In a series of unnamed-code calculations with PBEsol, the volume per atom and density were determined for 10 crystals of three elements, and the table summarizes the outcome. The mean atomic mass listed for each crystal follows from its formula alone and does not come from the calculations.

<table>
<tr><th>crystal</th><th>structure</th><th>volume per atom (Å³)</th><th>mean atomic mass (u)</th><th>density (g/cm³)</th></tr>
<tr><td>NbW2Mo3</td><td>C2/m</td><td>15.8</td><td>124.74</td><td>13.136</td></tr>
<tr><td>Nb3VN4</td><td>P-6m2</td><td>10.1</td><td>48.21</td><td>7.908</td></tr>
<tr><td>ZnCu5O6</td><td>Amm2</td><td>10.6</td><td>39.93</td><td>6.269</td></tr>
<tr><td>Na2SnO3</td><td>C2/c</td><td>12.1</td><td>35.45</td><td>4.851</td></tr>
<tr><td>PdIrGe2</td><td>Pmc2_1</td><td>15.6</td><td>110.97</td><td>11.816</td></tr>
<tr><td>MgPb2H6</td><td>I4/mmm</td><td>11.8</td><td>49.42</td><td>6.936</td></tr>
<tr><td>V3W4N7</td><td>P3m1</td><td>9.4</td><td>70.45</td><td>12.485</td></tr>
<tr><td>Al2PN</td><td>P4/mmm</td><td>12.4</td><td>24.74</td><td>3.307</td></tr>
<tr><td>TaNb3B4</td><td>Pm-3m</td><td>11.9</td><td>62.86</td><td>8.738</td></tr>
<tr><td>GaAl3N4</td><td>P6_3mc</td><td>10.7</td><td>25.84</td><td>4.013</td></tr>
</table>

The volume per atom of NbW2Mo3, 15.8 Å³, is the largest in the set, whereas that of V3W4N7, 9.4 Å³, is the smallest. Across this table, the volume per atom and the mean atomic mass show no clear relation to each other. If only the 4 crystals that contain nitrogen are considered, the average volume per atom is 10.7 Å³, whereas the other crystals give an average of 13.0 Å³.